## Crystals that contain sulfur: formation energy, volume per atom and density of states near the Fermi level

Here we look at 12 crystals that contain sulfur. Their formation energy, volume per atom and density of states near the Fermi level were calculated in the unnamed plane-wave code with rVV10, and the table below shows the results. The column with the mean atomic mass is derived from the formula and does not come from the calculations.

```
crystal	mean atomic mass (u)	formation energy (eV/atom)	volume per atom (Å³)	DOS within 0.2 eV of the Fermi level (states/eV per atom)
AgPbSBr (P4/nmm)	107	-0.26	34.84	0.2
NbPtSe2S2 (C2/m)	85	-0.54	22.07	0.6
HfWS4 (P-6m2)	82	-1.11	20.43	0.2
WGeSe2S2 (Cm)	80	-0.36	22.63	0.2
TiSnPb2S6 (Pmm2)	77	-0.73	26.23	0.1
NbMoSe3S (P3m1)	76	-0.76	21.37	0.5
ReMoSeS3 (Pm)	76	-0.58	18.98	0.5
TaWMoS6 (Cm)	73	-1.01	18.91	0.3
TaMoS4 (P-6m2)	68	-1.05	19.31	0.4
TaMo2S6 (C2/m)	63	-0.93	19.41	0.2
VFeSe2S2 (P-6m2)	55	-0.58	18.56	0.6
ScGaGeS4 (R3m)	45	-1.04	21.18	0.2
```

Crystals with a larger volume per atom tend to have a higher mean atomic mass as well. Not every pair follows the trend. Compare ScGaGeS4 and ReMoSeS3: the volume per atom is 21.18 Å³ for ScGaGeS4 and 18.98 Å³ for ReMoSeS3, while the mean atomic mass is 45 u and 76 u, so here the mean atomic mass is lower for the crystal whose volume per atom is larger. Another counterexample is found in TiSnPb2S6 and NbPtSe2S2, since TiSnPb2S6 has the larger volume per atom of the two (26.23 Å³, compared with 22.07 Å³ for NbPtSe2S2) and yet its mean atomic mass, 77 u, is lower than the 85 u of NbPtSe2S2.